**Table of minimum direct gaps for crystals that contain indium**

The table below gives the minimum direct gaps of 16 crystals that contain indium, which I calculated with SCAN in VASP. The geometries come from a prior relaxation with r2SCAN. Note on the table: the mean atomic mass is taken from the formula and is not a calculated quantity.

\begin{tabular}{lrrr}
\hline
crystal & structure & minimum direct gap (eV) & mean atomic mass (u) \\
\hline
In2TeS & Fmmm & 0.2 & 97.32 \\
InTe & I4/mcm & 0.3 & 121.21 \\
AlGa2In3As6 & Cm & 0.3 & 80.03 \\
CsNb2InO7 & P4/mmm & 0.4 & 49.59 \\
KInTeS & Pmm2 & 0.5 & 78.39 \\
InAgS2 & Pna2\_1 & 0.9 & 71.70 \\
Al2InSb3 & Imm2 & 1.0 & 89.01 \\
ScInN2 & P4/nmm & 1.0 & 46.95 \\
AlIn2AsP2 & Cm & 1.3 & 65.58 \\
AlInAsP & Cm & 1.4 & 61.92 \\
In2O3 & Pbcn & 1.5 & 55.53 \\
Al2InBN4 & P3m1 & 1.6 & 29.45 \\
LiInSe2 & I4/mcm & 1.9 & 69.93 \\
YScIn2N4 & R-3m & 2.3 & 52.44 \\
NaInS2 & I-42d & 2.5 & 50.48 \\
Sc2InN3 & P-3m1 & 2.5 & 41.13 \\
\hline
\end{tabular}

CsNb2InO7 and NaInS2 have nearly the same mean atomic mass (49.59 u and 50.48 u) but clearly different minimum direct gap (0.4 eV and 2.5 eV). On the whole, the minimum direct gap falls as the mean atomic mass rises, though not for every pair.

LiInSe2 goes against this. Its mean atomic mass is higher than that of CsNb2InO7 (69.93 u against 49.59 u), yet its minimum direct gap is larger (1.9 eV against 0.4 eV). Averaged over the 3 crystals that contain tellurium, the minimum direct gap is 0.3 eV. For the rest it is 1.4 eV. These results say nothing about whether each crystal can actually be made. Some of them exist only on paper.